Calculated formation energy and mean nearest-neighbour distance of crystals that contain vanadium

We ran r2SCAN calculations in VASP 6.6.1 for 15 crystals that contain vanadium. The table shows the resulting formation energy and mean nearest-neighbour distance.

| crystal | structure | formation energy (eV/atom) | mean nearest-neighbour distance (Å) |
|---|---|---|---|
| VPt | P4/mmm | -0.61 | 2.6865 |
| TaVRu2 | P4/mmm | -0.33 | 2.6151 |
| VW2Si5Ge | I4mm | -0.27 | 2.5769 |
| TiVSi2 | Cmmm | -0.41 | 2.5144 |
| VInAsN | P3m1 | -0.30 | 2.2024 |
| Ti2Ta2NbVC6 | Amm2 | -0.81 | 2.1433 |
| Ta3VB4 | Cm | -0.84 | 2.1052 |
| TiVWN3 | Imm2 | -1.03 | 2.0645 |
| Ta5VN6 | P-62m | -1.34 | 2.0457 |
| TaVN2 | P-6 | -1.23 | 2.0380 |
| VWC | Pna2_1 | -0.38 | 2.0308 |
| Zr2VWO8 | Cmmm | -3.03 | 1.9829 |
| V2WMoO8 | P1 | -2.37 | 1.9109 |
| CsVMo2O8 | P-3m1 | -2.36 | 1.9062 |
| Ti2NbVO8 | Cm | -3.10 | 1.8733 |

VW2Si5Ge has the highest formation energy, at -0.27 eV/atom. Ti2NbVO8 has the lowest formation energy, at -3.10 eV/atom. Where the formation energy is higher, the mean nearest-neighbour distance is usually larger too. VInAsN and VPt break the trend. With -0.30 eV/atom, the formation energy of VInAsN is higher than the -0.61 eV/atom of VPt. The mean nearest-neighbour distance of VInAsN is smaller, though: 2.2024 Å against 2.6865 Å. The mean formation energy is -2.71 eV/atom for the 4 crystals that contain oxygen and -0.69 eV/atom for the rest.

Whether every crystal here can be made is not clear from these calculations. Some are hypothetical.